## Sheets that contain tungsten: minimum direct gap and ionisation energy

The minimum direct gap and ionisation energy in this table came from r2SCAN+rVV10 calculations run in VASP, one for each of the 6 sheets that contain tungsten. The geometries came from an earlier relaxation with PBE+D3(BJ).

```
crystal          form  minimum direct gap (eV)  ionisation energy (eV)
WS2      single layer                     2.06                   5.887
WMoS4    single layer                     1.92                   6.025
WMoO4    single layer                     1.90                   6.895
WSe2         4 layers                     1.70                   5.041
WMoSe4   single layer                     1.65                   5.421
W2TeSe3      2 layers                     1.40                   4.636
```

For ionisation energy, the range ran from 4.636 eV for W2TeSe3 up to 6.895 eV for WMoO4. On the whole, ionisation energy and minimum direct gap moved together here. Where the ionisation energy was higher, the minimum direct gap was mostly larger. An exception we marked was WMoO4. Its ionisation energy of 6.895 eV was higher than the 5.887 eV of WS2, but its minimum direct gap of 1.90 eV came out smaller than the 2.06 eV of WS2. Among the 3 crystals that contain selenium, the average ionisation energy was 5.033 eV, against 6.269 eV among all the others.